Density and volume per atom of crystals that contain tantalum

Calculations with PET-OMat-S in UPET 0.3.1 gave the density and volume per atom of the 12 crystals that contain tantalum listed here.

```json
[
  {"crystal": "TaW5N6", "structure": "P-6m2", "density (g/cm³)": 15.65, "volume per atom (Å³)": 10.5},
  {"crystal": "HfTaCN", "structure": "R3m", "density (g/cm³)": 13.88, "volume per atom (Å³)": 11.5},
  {"crystal": "Ta3MoO6", "structure": "R3", "density (g/cm³)": 10.46, "volume per atom (Å³)": 11.7},
  {"crystal": "ZrTaC2", "structure": "P4/nmm", "density (g/cm³)": 10.19, "volume per atom (Å³)": 12.1},
  {"crystal": "Ta2Nb2VC5", "structure": "Imm2", "density (g/cm³)": 10.00, "volume per atom (Å³)": 10.9},
  {"crystal": "TaNb3AsP3", "structure": "Cm", "density (g/cm³)": 7.88, "volume per atom (Å³)": 16.5},
  {"crystal": "CaTaFePbO6", "structure": "F-43m", "density (g/cm³)": 7.77, "volume per atom (Å³)": 12.4},
  {"crystal": "MgTa2O6", "structure": "P4_2/mnm", "density (g/cm³)": 7.58, "volume per atom (Å³)": 11.7},
  {"crystal": "KTaO3", "structure": "R3m", "density (g/cm³)": 6.81, "volume per atom (Å³)": 13.1},
  {"crystal": "TaAlO4", "structure": "Cmc2_1", "density (g/cm³)": 6.15, "volume per atom (Å³)": 12.2},
  {"crystal": "Sc2Ta2Al3GaSi4", "structure": "C2", "density (g/cm³)": 5.99, "volume per atom (Å³)": 16.5},
  {"crystal": "Ti2TaNbSi8", "structure": "Pm", "density (g/cm³)": 5.58, "volume per atom (Å³)": 14.7}
]
```

Although the density of TaNb3AsP3 (7.88 g/cm³) was close to that of CaTaFePbO6 (7.77 g/cm³), the volume per atom differed markedly between them, 16.5 Å³ against 12.4 Å³. A higher density mostly went together with a smaller volume per atom.

The tendency did not hold for TaNb3AsP3 and TaAlO4. With a higher density (7.88 g/cm³ against 6.15 g/cm³), TaNb3AsP3 nevertheless had the larger volume per atom of the two (16.5 Å³ against 12.2 Å³). Although TaNb3AsP3 had the larger volume per atom, it was denser than TaAlO4, because its mean atomic mass was higher: 78.4 u against 45.3 u. The tendency did not hold for Ta3MoO6 and Ta2Nb2VC5 either. Of the two, Ta3MoO6 had the higher density (10.46 g/cm³, against 10.00 g/cm³ for Ta2Nb2VC5), and yet the volume per atom of Ta3MoO6, 11.7 Å³, was larger than the 10.9 Å³ of Ta2Nb2VC5. Ta3MoO6 was the denser of the two even though its volume per atom was larger than that of Ta2Nb2VC5. The reason was that its atoms were heavier on average, 73.5 u against 65.9 u. Averaged over the 3 crystals that contain carbon, the volume per atom was 11.5 Å³, and over the rest 13.3 Å³.